Calculations with PET-OMat-S in UPET were carried out for 6 crystals of space group I-4m2 that contain selenium, and the resulting longitudinal speed of sound, elastic constant C11, basal-plane lattice thermal conductivity at 300 K and density are collected in the table.

\begin{tabular}{lrrrr}
\hline
crystal & longitudinal speed of sound (km/s) & C11 (GPa) & basal-plane lattice thermal conductivity at 300 K (W/(m K)) & density (g/cm³) \\
\hline
ZnCd2Te2Se & 3.3 & 64.81 & 6 & 5.424 \\
BeCd2Te2Se & 3.6 & 72.77 & 7 & 5.362 \\
MgZn2Se3 & 4.3 & 88.97 & 13 & 4.390 \\
MgZn2Se2S & 4.6 & 94.67 & 13 & 4.070 \\
Zn2CdSeS2 & 4.5 & 99.18 & 13 & 4.601 \\
MgZn2SeS2 & 5.0 & 103.32 & 12 & 3.701 \\
\hline
\end{tabular}

A higher longitudinal speed of sound mostly goes together with a higher elastic constant C11 in this table. A counterexample is given by MgZn2Se2S and Zn2CdSeS2. Although MgZn2Se2S has the higher longitudinal speed of sound (4.6 km/s against 4.5 km/s), a lower elastic constant C11 is obtained for it (94.67 GPa against 99.18 GPa). Whether each of these crystals can be made is not settled by calculations like these, and some exist only on paper.